Estimated Vickers hardness and bulk modulus of crystals that contain indium

In this experiment 7 crystals that contain indium were calculated with PET-MAD-S 1.6 in UPET, and their estimated Vickers hardness and bulk modulus are set out below.

| crystal | structure | estimated Vickers hardness (GPa) | bulk modulus (GPa) |
|---|---|---|---|
| GaInSb2 | Ima2 | 3.58 | 44.1 |
| Ga2InSb2As | I-4m2 | 4.18 | 49.9 |
| Al2GaInSb2As2 | Pmm2 | 4.47 | 55.4 |
| Al5InSbAs3P2 | Cm | 5.54 | 64.7 |
| GaIn4BAs3P3 | Cm | 5.56 | 68.9 |
| Al5In2AsP6 | Cm | 6.10 | 72.6 |
| Al4Ga2In2As5N3 | Pm | 7.13 | 89.7 |

The order by bulk modulus and the order by estimated Vickers hardness coincide, with no exception. The estimated Vickers hardness ranges from 3.58 GPa for GaInSb2 to 7.13 GPa for Al4Ga2In2As5N3. Dividing the table by whether the crystals contain antimony gives a mean estimated Vickers hardness of 4.44 GPa for the 4 that do and 6.26 GPa for those that do not.